### Density of states near the Fermi level and substitution energy for nitrogen-doped crystals that contain carbon

The table lists the density of states near the Fermi level and substitution energy of 8 nitrogen-doped crystals that contain carbon, calculated with PBE in Quantum ESPRESSO.

| crystal | crystal structure | defect | DOS within 0.4 eV of the Fermi level (states/eV per atom) | substitution energy (eV) |
|---|---|---|---|---|
| LiB2C4 | Cmmm | N-doped, cell of 28 atoms | 0.10 | -2.44 |
| TaSiC2 | P6_3mc | N-doped, cell of 48 atoms | 0.28 | -1.56 |
| WSiC2 | P6_3mc | N-doped, cell of 32 atoms | 0.42 | -1.32 |
| TiNb3Al2C2 | P3m1 | N-doped, cell of 32 atoms | 0.38 | -1.27 |
| NbSiC2 | P3m1 | N-doped, cell of 32 atoms | 0.32 | -1.11 |
| Si2GeC | P3m1 | N-doped, cell of 48 atoms | 0.18 | -0.39 |
| NbAlWC | P-6m2 | N-doped, cell of 32 atoms | 0.49 | -0.04 |
| W2C | P-31m | N-doped, cell of 27 atoms | 0.58 | -0.04 |

There is a general tendency for the density of states near the Fermi level to be higher in crystals where the substitution energy is higher. N-doped Si2GeC goes against this tendency. Its substitution energy is higher than that of N-doped WSiC2 (-0.39 eV against -1.32 eV), yet its density of states near the Fermi level is lower (0.18 states/eV per atom against 0.42 states/eV per atom). At the two ends of the density of states near the Fermi level range are N-doped W2C, with 0.58 states/eV per atom, and N-doped LiB2C4, with 0.10 states/eV per atom.